Longitudinal speed of sound, elastic constant C33 and band gap of crystals that contain lead

The longitudinal speed of sound, elastic constant C33 and band gap shown below for 17 crystals that contain lead were calculated with PBE, with every run done in VASP 6.6.1.

```
crystal     structure  longitudinal speed of sound (km/s)  C33 (GPa)  band gap (eV)
Si5PbC6          P31m                               8.852        473          2.014
Ca2ZrPbO6      P4/mmm                               6.454        269          1.846
Ba2Sn3PbO9     P4/mmm                               5.762        254          0.657
Si5Pb            P3m1                               5.311        136          0.000
GaPb2SbO6      P4/mmm                               5.212        218          0.447
Fe2SnPbO6          R3                               4.947        161          0.453
PbSb2O6         P-31m                               4.778         97          1.941
YPbPS          P4/mmm                               4.541        154          0.000
CaPbF4         P4/mmm                               4.422        134          4.497
YPbPSe         P4/mmm                               4.263        148          0.000
TaPb2BiO6         R-3                               4.081        145          1.954
BaPbF4           R-3m                               3.866         90          4.716
MgPb2Se2S       P-3m1                               3.667         86          0.612
MoPb2          P6_222                               3.341        186          0.000
CdPb2Se3        P-3m1                               3.197         74          0.541
SnPb3Te4       P4/mmm                               3.107        104          0.431
LaSnPb2        P4/mmm                               2.898         67          0.000
```

Crystals with a higher longitudinal speed of sound tend to have a higher elastic constant C33 as well, though not without exceptions. The rule does not hold for every pair. Although PbSb2O6 has the higher longitudinal speed of sound (4.778 km/s, compared with 3.341 km/s for MoPb2), its elastic constant C33 of 97 GPa is lower than the 186 GPa of MoPb2. The highest longitudinal speed of sound in the table, 8.852 km/s, is found for Si5PbC6. At the other end, LaSnPb2 has the lowest longitudinal speed of sound, 2.898 km/s.

As is usual for PBE, the calculated band gaps tend to be smaller than measured ones.